For 15 films with (110) faces, the work function, mean nearest-neighbour distance and surface energy were calculated with PBEsol, using GPAW. The values are given in the table below.

| crystal | crystal structure | film | work function (eV) | mean nearest-neighbour distance (Å) | surface energy (J/m²) |
|---|---|---|---|---|---|
| KIn3(110) | Fm-3m | 5.4 Å | 2.710 | 3.154 | 0.2 |
| TiTaC2(110) | P4/mmm | 6.6 Å | 3.728 | 2.134 | 1.8 |
| LiCdAg2(110) | Heusler | 4.6 Å | 3.780 | 2.795 | 0.8 |
| TiSiGe(110) | F222 | 4.2 Å | 3.826 | 2.501 | 1.9 |
| Al(110) | fcc | 7.1 Å | 4.027 | 2.774 | 1.1 |
| InBi(110) | zinc blende | 14.2 Å | 4.138 | 2.893 | 0.3 |
| AlCoCu(110) | half-Heusler | 3.9 Å | 4.411 | 2.366 | 1.4 |
| V2W3(110) | C2/m | 4.1 Å | 4.484 | 2.385 | 3.5 |
| Si3Ge2C3(110) | Fmm2 | 7.1 Å | 4.812 | 1.936 | 1.8 |
| GaFe3(110) | Fm-3m | 8.0 Å | 4.818 | 2.430 | 2.2 |
| AlNi2Cu(110) | Pmm2 | 8.3 Å | 4.854 | 2.432 | 1.7 |
| Ta2AlGa(110) | Pmmm | 4.6 Å | 4.921 | 2.795 | 1.9 |
| FePt(110) | P4/mmm | 9.5 Å | 4.985 | 2.623 | 2.5 |
| CaB6(110) | Pm-3m | 11.7 Å | 5.130 | 1.847 | 3.1 |
| IrRu(110) | P4/mmm | 7.6 Å | 5.350 | 2.577 | 3.5 |

As a rule, the crystals with the higher surface energy are also those with the larger work function. An exception is found in TiTaC2(110) and InBi(110): TiTaC2(110) has the higher surface energy of the two (1.8 J/m² against 0.3 J/m²), yet its work function is smaller than that of InBi(110) (3.728 eV against 4.138 eV). IrRu(110) is found to have the largest work function in the table (5.350 eV), while KIn3(110) has the smallest (2.710 eV).